Calculated band gaps for crystals of space group P4/mmm

For 13 crystals of space group P4/mmm, we calculated the band gaps with SCAN, using VASP. The results are collected in the following table. The crystal structures had been relaxed with LDA before these calculations. The mean atomic mass is taken from the formula of each crystal rather than from the calculations.

| crystal | band gap (eV) | mean atomic mass (u) |
|---|---|---|
| HfTaN2 | 0.000 | 97 |
| HfPbSO2 | 1.575 | 90 |
| ScTaPb2O6 | 2.388 | 74 |
| TaAlPb2O6 | 1.785 | 72 |
| TiTaN2 | 0.000 | 64 |
| La2AlBiO6 | 0.000 | 61 |
| Ba2HfTiO6 | 2.245 | 60 |
| Sr2LuNbO6 | 0.648 | 54 |
| Ba2ZrTiO6 | 2.326 | 51 |
| La2TiFeO6 | 0.000 | 48 |
| NiSi | 0.000 | 43 |
| Sr2VMoO6 | 0.000 | 42 |
| KLaTi2O6 | 2.374 | 37 |

For these crystals, the mean atomic mass and the band gap appear to be unrelated. The mean atomic mass is almost equal for La2AlBiO6 (61 u) and Ba2HfTiO6 (60 u). Their band gap differs clearly, with 0.000 eV against 2.245 eV. Among the entries, 10 crystals contain oxygen. Their band gap averages 1.334 eV, and that of the other crystals 0.000 eV. These calculations say nothing about whether every crystal here can be made, and some are known only on paper.